The table lists the maximum zone-centre phonon frequency without LO shift, volume per atom and Fermi velocity of 8 crystals that contain tungsten, calculated with PBEsol in GPAW.

```
crystal,structure,"max. phonon at Γ, no LO shift (cm⁻¹)",volume per atom (Å³),mean Fermi velocity (×10⁵ m/s)
PtW2,fluorite,136,18.1,4.5
HfW,CsCl type,161,18.0,5.1
ReW,Cmmm,207,15.2,7.0
Ga3W,I4/mmm,214,15.1,3.5
NbW3,Fm-3m,246,16.0,7.8
TiTaAlW,P4mm,312,16.2,2.9
WMoC,P3m1,638,12.3,6.6
TaWSiC,P3m1,653,13.0,3.3
```

In most cases, the larger the volume per atom, the lower the maximum zone-centre phonon frequency without LO shift. The trend does not hold for TiTaAlW and ReW, among others: TiTaAlW has the larger volume per atom of the two (16.2 Å³ against 15.2 Å³) but a higher maximum zone-centre phonon frequency without LO shift (312 cm⁻¹ against 207 cm⁻¹).